# A look at distance to the site's neighbours and change in volume per atom in nitrogen-doped crystals that contain carbon

The following table brings together 16 nitrogen-doped crystals that contain carbon, with distance to the site's neighbours and change in volume per atom for each, as calculated with r2SCAN in the program VASP 6.6.1.

```
crystal,crystal structure,defect,mean distance to neighbours (Å),change in volume (%)
Si2PbC3,P6_3mc,"N-doped, cell of 36 atoms",1.7165,-0.062
SiC,wurtzite,"N-doped, cell of 48 atoms",1.9072,-0.518
Si7SnC8,Cm,"N-doped, cell of 32 atoms",1.9500,-0.433
Si5SnC6,P31m,"N-doped, cell of 36 atoms",1.9510,-0.215
NbSiC2,P6_3mc,"N-doped, cell of 32 atoms",2.0020,-0.609
GeC,P3m1,"N-doped, cell of 30 atoms",2.0132,-0.080
Hf2Al4C5,R-3m,"N-doped, cell of 33 atoms",2.0497,-0.962
TaC,P6_3mc,"N-doped, cell of 32 atoms",2.0604,-0.389
Cr23C6,Fm-3m,"N-doped, cell of 29 atoms",2.0799,-0.224
Ta2C,CdI2 type,"N-doped, cell of 27 atoms",2.1942,-0.359
Hf2TiC3,I4/mmm,"N-doped, cell of 30 atoms",2.2816,-0.480
Ta2NbC3,P-3m1,"N-doped, cell of 24 atoms",2.2844,-0.264
Hf3TiC4,Pm-3m,"N-doped, cell of 32 atoms",2.2927,-0.387
ZrTa2C3,P-3m1,"N-doped, cell of 36 atoms",2.3157,-0.259
ZrHfC2,P4/mmm,"N-doped, cell of 32 atoms",2.3368,-0.456
Y2H2C,P-3m1,"N-doped, cell of 30 atoms",2.4968,-1.616
```

The change in volume per atom and the distance to the site's neighbours show no clear connection in this table.